A look at distance to the site's neighbours, change in volume per atom and substitution energy in bismuth-doped crystals

For 10 bismuth-doped crystals, the distance to the site's neighbours, change in volume per atom and substitution energy listed here come from calculations with PET-OMAD-S, carried out in UPET 0.3.1.

| crystal | crystal structure | defect | mean distance to neighbours (Å) | change in volume (%) | substitution energy (eV) |
|---|---|---|---|---|---|
| Sc5Pb3 | P6_3/mcm | Bi-doped, cell of 32 atoms | 3.1755 | -0.03 | -0.4 |
| Zr3Tl | Pm-3n | Bi-doped, cell of 32 atoms | 3.1252 | 0.19 | -0.6 |
| InSb | zinc blende | Bi-doped, cell of 32 atoms | 2.8824 | 0.46 | 0.3 |
| Si6SnC | R3m | Bi-doped, cell of 32 atoms | 2.5481 | 0.77 | 1.0 |
| Si2GeC | Cm | Bi-doped, cell of 32 atoms | 2.6942 | 1.48 | 1.8 |
| Si4GeC3 | Cmm2 | Bi-doped, −3% biaxial strain in the (110) plane, cell of 32 atoms | 2.3868 | 1.54 | 3.6 |
| SnPb3O6 | R-3 | Bi-doped, cell of 40 atoms | 2.1451 | 2.08 | 2.1 |
| ZrAs2 | Pnma | Bi-doped, cell of 24 atoms | 2.9590 | 2.30 | 1.2 |
| TiMoN2 | P-6m2 | Bi-doped, cell of 36 atoms | 2.3464 | 3.81 | 7.6 |
| W3Si5Ge | Fmm2 | Bi-doped, cell of 27 atoms | 2.7460 | 3.82 | 4.1 |

At one end of the range stands Bi-doped TiMoN2, whose substitution energy of 7.6 eV is the highest here. At the other end is Bi-doped Zr3Tl, with -0.6 eV. As a rule, crystals with a larger change in volume per atom here also have a higher substitution energy, though the pattern is not without exceptions.

The comparison between Bi-doped ZrAs2 and Bi-doped Si4GeC3 breaks the pattern. The change in volume per atom is 2.30 % for Bi-doped ZrAs2 and 1.54 % for Bi-doped Si4GeC3, but the substitution energy of Bi-doped ZrAs2, 1.2 eV, is lower than the 3.6 eV found for Bi-doped Si4GeC3. With a change in volume per atom of 3.81 % for Bi-doped TiMoN2 and 3.82 % for Bi-doped W3Si5Ge, the two crystals are nearly matched, but their substitution energy is not, at 7.6 eV and 4.1 eV. All defects are taken as neutral, with energies given for atoms exchanged with the pure elements.